Films that contain lithium: work function and density of states near the Fermi level

Here you will find 12 films that contain lithium, each with its work function and density of states near the Fermi level as calculated in VASP at the r2SCAN level. Before these calculations, all structures had been relaxed with PBE.

| crystal | crystal structure | film | work function (eV) | DOS within 0.2 eV of the Fermi level (states/eV per atom) |
|---|---|---|---|---|
| KLi2Bi(0001) | – | 8 Å, K at the surface | 1.8 | 0.2 |
| Li2AgP(0001) | P6_3/mmc | 15.3 Å | 2.1 | 0.1 |
| Li2F(11-20) | CdI2 type | 5.8 Å | 2.5 | 0.1 |
| LiZn(111) | Fd-3m | 14.2 Å | 2.9 | 0.3 |
| Li3Hg(110) | Fm-3m | 6.9 Å | 3.4 | 0.5 |
| LiInAg2(110) | Heusler | 9.4 Å | 4.0 | 0.3 |
| Li5Al4(11-20) | P-3m1 | 6.7 Å | 4.1 | 0.4 |
| LiZn3(0001) | P6_3/mmc | 8.7 Å | 4.2 | 0.3 |
| Li3Al2(0001) | R-3m | 9.4 Å | 4.2 | 0.4 |
| LiYGa4(11-20) | P-6m2 | 8.7 Å | 4.3 | 0.5 |
| LiPd3(111) | Cu3Au type | 4.5 Å | 4.7 | 1.0 |
| LiNiO2(001) | I4_1/amd | 8.3 Å | 4.9 | 0.5 |

Looking at the work function, KLi2Bi(0001) is at the low end of the table with 1.8 eV and LiNiO2(001) at the high end with 4.9 eV. As a rule, the density of states near the Fermi level and the work function go up together here, though not in every case. Li3Hg(110) does not fit this tendency. Its density of states near the Fermi level is higher than that of LiZn3(0001) (0.5 states/eV per atom against 0.3 states/eV per atom), yet its work function is smaller (3.4 eV against 4.2 eV).